### Calculated formation energy, density and lattice parameter a for crystals of the NiAs type

The table below contains 15 crystals of the NiAs type. For each of them it gives the formation energy, density and lattice parameter a, which were calculated with PET-MAD-S 1.6 using UPET.

| crystal | formation energy (eV/atom) | density (g/cm³) | a (Å) |
|---|---|---|---|
| GeS | -0.1183 | 4.33 | 3.75 |
| TaP | -0.9594 | 11.27 | 3.29 |
| VN | -1.2557 | 6.26 | 2.77 |
| BiAs | 0.1140 | 8.63 | 4.14 |
| InGe | 0.2640 | 6.47 | 4.17 |
| PbTe | -0.4959 | 7.84 | 4.57 |
| ZnS | -0.6967 | 4.93 | 3.58 |
| VP | -0.8998 | 5.12 | 3.16 |
| PdGe | -0.3366 | 8.76 | 3.78 |
| AgBi | 0.1435 | 10.29 | 4.58 |
| MoP | -0.6638 | 7.36 | 3.20 |
| GaP | 0.0145 | 4.92 | 3.60 |
| WN | -0.2809 | 16.38 | 2.83 |
| TiGe | -0.4581 | 5.60 | 3.52 |
| PtSi | -0.6397 | 11.70 | 3.71 |

AgBi has the largest lattice parameter a in this set, 4.58 Å, while VN has the smallest, 2.77 Å. The lattice parameter a and the formation energy tend to go together in this table: a larger lattice parameter a usually comes with a higher formation energy.

PbTe and GaP go against this tendency. The lattice parameter a of PbTe (4.57 Å) is larger than that of GaP (3.60 Å), yet its formation energy (-0.4959 eV/atom) is lower than the formation energy of GaP (0.0145 eV/atom). The same kind of exception appears for ZnS and WN. Although ZnS has the larger lattice parameter a, with 3.58 Å against 2.83 Å, the formation energy of ZnS is lower, at -0.6967 eV/atom compared with -0.2809 eV/atom for WN. The lattice parameter a hardly separates PbTe (4.57 Å) from AgBi (4.58 Å), whereas the formation energy does: -0.4959 eV/atom for PbTe and 0.1435 eV/atom for AgBi.